Calculations with PBEsol in VASP 6.6.1 gave the density of states near the Fermi level and elastic constant C12 of the 10 crystals that contain vanadium in this table.

```
crystal            DOS within 0.2 eV of the Fermi level (states/eV per atom)  C12 (GPa)
VSi (rock salt)                                                          1.0      55.75
VSe (WC type)                                                            0.9      81.00
V4C3N (Pm-3m)                                                            0.6     153.76
HfV3C4 (Pm-3m)                                                           0.5     127.44
VZn3 (Cu3Au type)                                                        0.5     101.57
VWN2 (P-6m2)                                                             0.5     188.66
VWSi4 (P4/mmm)                                                           0.3     155.59
VAlC2 (R-3m)                                                             0.3     132.89
VAlFe2 (Heusler)                                                         0.1     136.52
Ta2VN3 (P-6m2)                                                           0.1     202.51
```

Crystals with a higher density of states near the Fermi level mostly have a lower elastic constant C12. VWN2 breaks this tendency: its density of states near the Fermi level is higher than that of VAlFe2 (0.5 states/eV per atom against 0.1 states/eV per atom), yet its elastic constant C12 is higher (188.66 GPa against 136.52 GPa). Compare V4C3N with HfV3C4 as well. The density of states near the Fermi level of V4C3N is higher (0.6 states/eV per atom versus 0.5 states/eV per atom), while its elastic constant C12 is higher (153.76 GPa versus 127.44 GPa), which is another exception.